Computed mean nearest-neighbour distance, surface energy and work function of films with (110) faces

For 7 films with (110) faces, the mean nearest-neighbour distance, surface energy and work function given here were computed at the PBE level using SIESTA 5.4.2.

| crystal | crystal structure | film | mean nearest-neighbour distance (Å) | surface energy (J/m²) | work function (eV) |
|---|---|---|---|---|---|
| In(110) | bcc | 10.8 Å | 3.2511 | 0.34 | 3.57 |
| Li2AlAg(110) | F-43m | 4.4 Å | 2.6458 | 0.88 | 3.14 |
| La2ZnAu(110) | P4/mmm | 10.7 Å | 3.1277 | 0.96 | 2.14 |
| AlNi(110) | CsCl type | 8.1 Å | 2.4621 | 1.71 | 4.56 |
| TiNiCu(110) | I4mm | 6.6 Å | 2.4821 | 1.96 | 4.18 |
| NiCu(110) | P4/mmm | 14.0 Å | 2.4787 | 2.16 | 4.64 |
| TiRu(110) | CsCl type | 10.9 Å | 2.6208 | 2.70 | 4.08 |

The largest mean nearest-neighbour distance in the table belongs to In(110) (3.2511 Å), and the smallest to AlNi(110) (2.4621 Å). The mean nearest-neighbour distances and work functions broadly run against each other: where the mean nearest-neighbour distance is larger, the work function is mostly smaller. The trend does not hold for In(110) and Li2AlAg(110). Although the mean nearest-neighbour distance of In(110) is larger (3.2511 Å compared with 2.6458 Å), its work function of 3.57 eV is larger than the 3.14 eV of Li2AlAg(110).